# Computed distance to the site's neighbours, change in volume per atom and maximum gap near the Fermi level for silicon-doped crystals that contain oxygen

The table below lists the distance to the site's neighbours, change in volume per atom and maximum gap near the Fermi level of 13 silicon-doped crystals that contain oxygen. I calculated all values with PBE in VASP 6.6.1.

<table>
<tr><th>crystal</th><th>crystal structure</th><th>defect</th><th>mean distance to neighbours (Å)</th><th>change in volume (%)</th><th>max. gap near the Fermi level (eV)</th></tr>
<tr><td>Ba2TaAlO6</td><td>P4/mmm</td><td>Si-doped, cell of 40 atoms</td><td>1.878</td><td>−0.512</td><td>1.28</td></tr>
<tr><td>MgAlGaO4</td><td>R3m</td><td>Si-doped, cell of 28 atoms</td><td>1.907</td><td>4.534</td><td>1.31</td></tr>
<tr><td>VBi2AsO8</td><td>I-4</td><td>Si-doped, cell of 24 atoms</td><td>2.397</td><td>2.492</td><td>1.40</td></tr>
<tr><td>Ga2CdO4</td><td>spinel</td><td>Si-doped, cell of 28 atoms</td><td>1.851</td><td>−0.652</td><td>1.43</td></tr>
<tr><td>GeO2</td><td>P4_2/mnm</td><td>Si-doped, cell of 24 atoms</td><td>1.830</td><td>−2.280</td><td>1.53</td></tr>
<tr><td>Ga2O3</td><td>R-3c</td><td>Si-doped, cell of 40 atoms</td><td>1.852</td><td>0.252</td><td>2.20</td></tr>
<tr><td>ZnGeO3</td><td>R-3</td><td>Si-doped, cell of 40 atoms</td><td>1.825</td><td>−1.163</td><td>2.25</td></tr>
<tr><td>TaAlO4</td><td>I4_1md</td><td>Si-doped, cell of 36 atoms</td><td>1.847</td><td>−1.016</td><td>2.47</td></tr>
<tr><td>LuBO3</td><td>R-3c</td><td>Si-doped, cell of 30 atoms</td><td>1.648</td><td>2.113</td><td>2.69</td></tr>
<tr><td>CaAs2O6</td><td>P-31m</td><td>Si-doped, cell of 27 atoms</td><td>1.803</td><td>−1.370</td><td>3.29</td></tr>
<tr><td>LiIO3</td><td>P6_3</td><td>Si-doped, cell of 30 atoms</td><td>1.585</td><td>−2.895</td><td>3.37</td></tr>
<tr><td>ZrO2</td><td>P2_1/c</td><td>Si-doped, cell of 24 atoms</td><td>2.071</td><td>−2.370</td><td>3.87</td></tr>
<tr><td>ZrHfGe2O8</td><td>I-4</td><td>Si-doped, cell of 24 atoms</td><td>1.681</td><td>−1.520</td><td>3.93</td></tr>
</table>

Crystals with a larger change in volume per atom mostly have a smaller maximum gap near the Fermi level. Not every pair follows this. For Si-doped LuBO3 the change in volume per atom is 2.113 % and for Si-doped GeO2 it is −2.280 %, so Si-doped LuBO3 has the larger change in volume per atom, yet the maximum gap near the Fermi level of Si-doped LuBO3, 2.69 eV, is larger than that of Si-doped GeO2, 1.53 eV. The change in volume per atom is largest for Si-doped MgAlGaO4, with 4.534 %, and smallest for Si-doped LiIO3, with −2.895 %.